The following table holds the effective hole mass, effective electron mass and band gap of 13 crystals of three elements. All values come from calculations with PBE in GPAW. We first relax all structures with PBEsol and then run the calculations on them.

| crystal | structure | hole mass (mₑ) | electron mass (mₑ) | band gap (eV) |
|---|---|---|---|---|
| Ga5As3P2 | Imm2 | 0.1 | 0.07 | 1.04 |
| CdGeP2 | I-42d | 0.2 | 0.08 | 0.89 |
| Pb3SeS2 | P31m | 0.2 | 0.27 | 1.17 |
| ZnSiP2 | I-42d | 0.3 | 0.35 | 1.28 |
| ZnCd6S7 | Cm | 0.3 | 0.13 | 1.24 |
| Tl3AsS3 | R3m | 0.4 | 0.33 | 0.77 |
| ZnPb3Se4 | P3m1 | 0.5 | 0.45 | 0.71 |
| Al2InN3 | I-4m2 | 0.5 | 0.21 | 1.77 |
| TaSbO4 | Cmmm | 1.3 | 0.41 | 0.81 |
| ScIn3O6 | Cm | 2.2 | 0.26 | 1.79 |
| Li4SiO4 | Cmcm | 2.7 | 0.62 | 5.50 |
| HfZnO3 | R3c | 2.7 | 0.40 | 3.66 |
| Li4GeO4 | P-1 | 4.2 | 0.59 | 4.10 |

Crystals with a larger effective hole mass mostly have a larger effective electron mass as well. A case that does not fit is the comparison of Al2InN3 (effective hole mass 0.5 mₑ, effective electron mass 0.21 mₑ) with ZnSiP2 (effective hole mass 0.3 mₑ, effective electron mass 0.35 mₑ), where the larger effective hole mass is accompanied by a smaller effective electron mass. The effective electron mass is largest for Li4SiO4, at 0.62 mₑ, and smallest for Ga5As3P2, at 0.07 mₑ.